### Calculated density of states near the Fermi level and work function for films with (10-10) faces

Using LDA in SIESTA, the density of states near the Fermi level and work function were calculated for 15 films with (10-10) faces, and the results are tabulated below. All structures were relaxed with r2SCAN before these calculations.

```
crystal         crystal structure    film  DOS within 0.2 eV of the Fermi level (states/eV per atom)  work function (eV)
Pt2Si(10-10)                P-62m  22.5 Å                                                        0.2                 5.2
CaAs(10-10)                 P-62m  11.3 Å                                                        0.3                 3.0
CaCdPb(10-10)               P-62m  13.3 Å                                                        0.4                 2.8
YZrN2(10-10)                 R-3m   9.5 Å                                                        0.4                 3.3
Hf2TiC3(10-10)              P-3m1  11.1 Å                                                        0.4                 3.6
ZrVN2(10-10)                 R-3m   5.4 Å                                                        0.5                 3.6
HfTiN2(10-10)               P-3m1   6.2 Å                                                        0.5                 3.9
Nb6C5N(10-10)               P-31m  13.8 Å                                                        0.5                 4.0
VMoN2(10-10)                P-3m1   4.8 Å                                                        0.6                 4.8
Ir3W(10-10)              P6_3/mmc   9.5 Å                                                        0.6                 5.1
CoCuSn2(10-10)              P-3m1   6.9 Å                                                        0.7                 4.3
NiSe(10-10)             NiAs type   9.5 Å                                                        0.7                 5.2
BaMg2(10-10)             P6_3/mmc  11.3 Å                                                        0.9                 1.3
Sc2Al(10-10)             P6_3/mmc   8.4 Å                                                        1.1                 3.3
ZrOs2(10-10)             P6_3/mmc   4.5 Å                                                        1.3                 3.6
```

The density of states near the Fermi level of ZrOs2(10-10) is the highest in the table, at 1.3 states/eV per atom, and that of Pt2Si(10-10) the lowest, at 0.2 states/eV per atom. No clear link between the work function and the density of states near the Fermi level appears in these data.